Crystals of space group P312: lattice parameter a, density and band gap

Below are 10 crystals of space group P312. The columns give their lattice parameter a, density and band gap. These values come from r2SCAN calculations in the unnamed code. The mean atomic mass does not come from the calculations. The formula fixes it.

```
crystal    a (Å)  mean atomic mass (u)  density (g/cm³)  band gap (eV)
CrAl10W     4.83                 42.14             4.74           0.00
Al10WMo     4.87                 45.80             5.03           0.00
TiAl10W     4.90                 41.79             4.48           0.00
TiMoN2      4.94                 42.96             7.29           0.00
HfMoN2      5.11                 75.61            11.51           0.00
ZrMoN2      5.15                 53.80             8.05           0.00
SrBiAsO6    5.24                 51.95             6.06           2.21
GeSn3O8     5.53                 46.40             3.47           2.85
Ag5SnPbO6   5.85                 73.94             8.36           0.00
MgSnPbBr6   7.23                 92.18             4.77           2.24
```

The largest lattice parameter a belongs to MgSnPbBr6, with 7.23 Å. The smallest belongs to CrAl10W, with 4.83 Å. The lattice parameter a mostly grows with the mean atomic mass. A few crystals may break this pattern. Compare HfMoN2 with GeSn3O8. The mean atomic mass is higher for HfMoN2, at 75.61 u against 46.40 u. The lattice parameter a of HfMoN2, 5.11 Å, is nevertheless smaller than that of GeSn3O8, 5.53 Å. In the series TiMoN2 4.94 Å, ZrMoN2 5.15 Å, HfMoN2 5.11 Å, one element moves down its group. The lattice parameter a neither rises nor falls all the way. The mean lattice parameter a is 6.20 Å for the 3 crystals that contain tin. It is 5.01 Å for the others.